### Crystals that contain manganese: density, degree of spin polarisation near the Fermi level, density of states near the Fermi level and maximum atomic spin moment

Below are density, degree of spin polarisation near the Fermi level, density of states near the Fermi level and maximum atomic spin moment for 10 crystals that contain manganese. They come from calculations with PBE, carried out in VASP.

| crystal | structure | density (g/cm³) | degree of spin polarisation (%) | DOS within 0.2 eV of the Fermi level (states/eV per atom) | max. spin moment of an atom (μB) |
|---|---|---|---|---|---|
| MnSnS3 | R3 | 4.247 | 71.8 | 0.290 | 4.031 |
| MnN | NiAs type | 6.797 | 16.6 | 0.766 | 2.105 |
| MnZn3 | P6_3/mmc | 7.376 | 23.8 | 0.435 | 3.257 |
| MnZn3 | P-6m2 | 7.419 | 14.0 | 0.611 | 2.526 |
| MnNi4 | I4/mmm | 8.470 | 55.2 | 1.412 | 3.149 |
| Mn2FeCo2 | I4/mmm | 8.777 | 10.7 | 1.433 | 2.367 |
| MnMo | R-3m | 8.920 | 5.1 | 1.225 | 1.852 |
| MnCoNiPd | Pmm2 | 9.032 | 55.7 | 0.770 | 3.478 |
| Mn2ZnAu | P4/mmm | 10.191 | 43.8 | 0.609 | 3.614 |
| Mn2Co4HgGe | R-3m | 10.194 | 35.9 | 0.769 | 2.948 |

Broadly, a higher degree of spin polarisation near the Fermi level comes with a larger maximum atomic spin moment in this table, although the pattern is not strict. The tendency does not hold for MnN and MnZn3 (P-6m2). Although MnN has the higher degree of spin polarisation near the Fermi level, 16.6 % compared with 14.0 %, its maximum atomic spin moment of 2.105 μB is smaller than the 2.526 μB of MnZn3 (P-6m2). MnSnS3 has the largest maximum atomic spin moment here, at 4.031 μB, and MnMo the smallest, at 1.852 μB.